Calculated values of densities of states near the Fermi level across crystals that contain germanium

The table below lists the densities of states near the Fermi level of 11 crystals that contain germanium, calculated with PBEsol in FLEUR MaX-R8.1. These calculations start from structures that had already been relaxed with PBE. Note on the mean atomic mass: it follows from the composition and is not an output of the calculations.

| crystal | DOS within 0.2 eV of the Fermi level (states/eV per atom) | mean atomic mass (u) |
|---|---|---|
| Ti3CoSi3Ge (Pm) | 0.613 | 44.9 |
| MnNiGe (P6_3/mmc) | 0.720 | 62.1 |
| Na2CdGe (F-43m) | 0.125 | 57.8 |
| LiBe2SiGe (P4/nmm) | 0.213 | 25.1 |
| Ti4Si3Ge (P2/m) | 0.545 | 43.5 |
| RuGeO4 (Cmmm) | 0.551 | 39.6 |
| Mn2CoCuGe2 (P-6m2) | 0.724 | 62.9 |
| Zn3Ge (I4/mmm) | 0.339 | 67.2 |
| LaMoGe3 (P6_3/mmc) | 0.378 | 90.5 |
| FeGe (P2_13) | 0.877 | 64.2 |
| CoNiSiGe (Pmn2_1) | 0.392 | 54.6 |

No clear trend links the density of states near the Fermi level to the mean atomic mass across this set. In terms of density of states near the Fermi level, the extremes are FeGe (0.877 states/eV per atom) and Na2CdGe (0.125 states/eV per atom).

Whether each of these crystals can be made is not something this type of calculation can establish, and some exist only on paper.